Data set: ionisation energy and band gap of films that contain scandium

The table below covers 14 films that contain scandium and gives the ionisation energy and band gap of each. PBEsol calculations in SIESTA 5.4.2 supply every value. We take the crystal structures from relaxations carried out with r2SCAN.

```
crystal           crystal structure    film  ionisation energy (eV)  band gap (eV)
Sc2AlN3(001)                 I4/mmm   6.5 Å                   2.799          0.650
YSc4N5(100)                    C2/m   9.3 Å                   3.562          0.604
YSc5N6(010)                    Cmmm   6.8 Å                   3.582          0.178
YSc2AlInN5(010)                Imm2   6.9 Å                   3.744          0.841
Sc2AlIn3N6(010)                C2/m   9.6 Å                   3.800          0.436
Sc3Al2N5(100)                  C2/m  17.6 Å                   3.812          0.817
ScGaN2(11-20)                  P3m1  10.1 Å                   4.161          1.969
ScInN2(11-20)                  P3m1   3.6 Å                   4.254          1.735
ScAlN2(010)                      Cm  10.1 Å                   4.257          2.669
ScInO3(11-20)                  P3m1  10.1 Å                   4.324          1.823
Sc2GeTe4(100)                 I-4m2   8.7 Å                   4.684          0.549
MgScGaO4(11-20)                 R3m   6.6 Å                   5.727          3.301
ScAl2GaO6(10-10)              P-3m1   8.2 Å                   6.222          2.501
Sc2O3(0001)                    R-3c   7.2 Å                   8.361          4.770
```

A higher ionisation energy generally goes with a larger band gap in this table. Compare Sc2GeTe4(100) with YSc2AlInN5(010): Sc2GeTe4(100) has a higher ionisation energy (4.684 eV against 3.744 eV), and still its band gap is smaller (0.549 eV against 0.841 eV).